**Crystals of space group Pm that contain phosphorus: band gap, effective hole mass and volume per atom**

For 6 crystals of space group Pm that contain phosphorus, the band gap, effective hole mass and volume per atom were calculated with PBE using SIESTA, and the results are given below.

| crystal | band gap (eV) | hole mass (mₑ) | volume per atom (Å³) |
|---|---|---|---|
| Al3Ga2In3As6P2 | 0.586 | 0.1 | 25.36 |
| Al2Ga2AsP3 | 1.235 | 0.3 | 21.83 |
| Al5Ga2InAs6P2 | 1.154 | 0.3 | 23.91 |
| AlGa2TlP4 | 0.682 | 0.2 | 22.94 |
| Al4SbAs2P | 0.759 | 0.2 | 24.73 |
| Ga3InP4 | 0.875 | 0.2 | 22.65 |

Al2Ga2AsP3 had the largest band gap in the table (1.235 eV), and Al3Ga2In3As6P2 had the smallest band gap (0.586 eV). Crystals with a larger band gap mostly had a larger effective hole mass as well.